**Calculated mean nearest-neighbour distance and work function for films that contain silicon**

We have now calculated the mean nearest-neighbour distance and work function for 14 films that contain silicon, using r2SCAN in VASP, and the results are collected in the table.

| crystal | crystal structure | film | mean nearest-neighbour distance (Å) | work function (eV) |
|---|---|---|---|---|
| ZrHfSi2(110) | P4/mmm | 5.3 Å | 2.7038 | 4.6 |
| NiPtSi2(110) | P4mm | 4.6 Å | 2.3298 | 5.0 |
| TiSi2(001) | Cmcm | 3.6 Å | 2.4346 | 4.4 |
| NbSi2(0001) | P6_222 | 10.9 Å | 2.5756 | 4.1 |
| Co2NiSi6(100) | I4/mmm | 3.8 Å | 2.2726 | 4.8 |
| CrSi2(0001) | P6_422 | 6.3 Å | 2.4008 | 4.2 |
| PtRuSiGe(001) | P2_1 | 4.9 Å | 2.3809 | 4.5 |
| CoPtSiGe(010) | Pmc2_1 | 12.1 Å | 2.3014 | 4.7 |
| YbSi(001) | Cmcm | 5.8 Å | 2.7121 | 3.5 |
| ScAuSi(11-20) | P-6m2 | 4.2 Å | 2.6113 | 4.4 |
| HfSiSe(100) | P4/nmm | 5.4 Å | 2.6405 | 4.5 |
| SiC(100) | Pmma | 4.5 Å | 1.7418 | 5.1 |
| CoNiSi3Ge(11-20) | R3m | 7.6 Å | 2.3187 | 5.0 |
| ZrSiSe(100) | P4/nmm | 9.0 Å | 2.6503 | 4.6 |

Where the work function is larger, the mean nearest-neighbour distance is usually smaller. The trend does not hold for ZrHfSi2(110) compared with CrSi2(0001). With 4.6 eV against 4.2 eV, ZrHfSi2(110) has the larger work function, but its mean nearest-neighbour distance of 2.7038 Å is larger than that of CrSi2(0001), which is 2.4008 Å. The same happens with ZrSiSe(100) and TiSi2(001). At 4.6 eV, ZrSiSe(100) has the larger work function (4.4 eV for TiSi2(001)), and still its mean nearest-neighbour distance of 2.6503 Å is larger than the 2.4346 Å found for TiSi2(001). At the top end of the work function column is SiC(100) (5.1 eV), and at the bottom end is YbSi(001) (3.5 eV). Splitting the table, we find a mean work function of 4.9 eV for the 3 crystals that contain nickel and 4.4 eV for the others.